GPAW was used with HSE06@PBE to calculate band gaps. The calculations cover 18 crystals that contain aluminium. The table below gives the results. Before these calculations, the structures had been relaxed with r2SCAN. The mean atomic mass is not a calculated result. It follows directly from the chemical formula.

```
crystal       structure  band gap (eV)  mean atomic mass (u)
Al5BN6             P3m1           5.55                 19.15
Al2Ga2SiO8         C2/m           5.56                 26.88
Al4GaB3P8            Cm           1.49                 28.62
Al2GaInO6            R3           4.99                 33.45
AlAgMo2O8          P2/c           3.60                 37.90
AlInO3         P6_3/mmc           4.00                 37.96
Al2Ga3InN6         P31m           3.35                 38.50
AlGa7N8              Cm           3.41                 39.19
Sr2AlGaSi2H2         Pm           0.93                 41.27
LaAlO3             Imma           5.48                 42.78
TaAlO4             Cmmm           3.76                 45.32
LaAl2BiO6           R32           3.97                 49.78
AlGaIn2S6            P1           2.53                 51.87
AlBiO3         P6_3/mmc           2.51                 56.79
AlGa7As8             Pm           1.32                 69.65
AlGa3SbAs3         Amm2           0.95                 72.83
AlSb           wurtzite           1.59                 74.37
AlIn3As4             Cc           0.77                 83.89
```

- For Al2Ga2SiO8, the band gap is 5.56 eV. No other crystal in the table reaches this value. At the other end, AlIn3As4 has the smallest band gap, 0.77 eV.
- The mean atomic mass and the band gap mostly move in opposite directions. Where the mean atomic mass is higher, the band gap is usually smaller.
- The tendency does not hold for every pair. For LaAl2BiO6, the mean atomic mass is higher than for Al4GaB3P8 (49.78 u and 28.62 u), but the band gap is larger (3.97 eV and 1.49 eV).
- The comparison of LaAlO3 with AlAgMo2O8 gives another exception. LaAlO3 reaches the higher mean atomic mass of the two, with 42.78 u for LaAlO3 and 37.90 u for AlAgMo2O8. For band gap, the value of LaAlO3 is larger, with 5.48 eV for LaAlO3 and 3.60 eV for AlAgMo2O8.

Not all of these crystals are known to be makeable. Some exist only on paper, and calculations of this kind do not settle the question.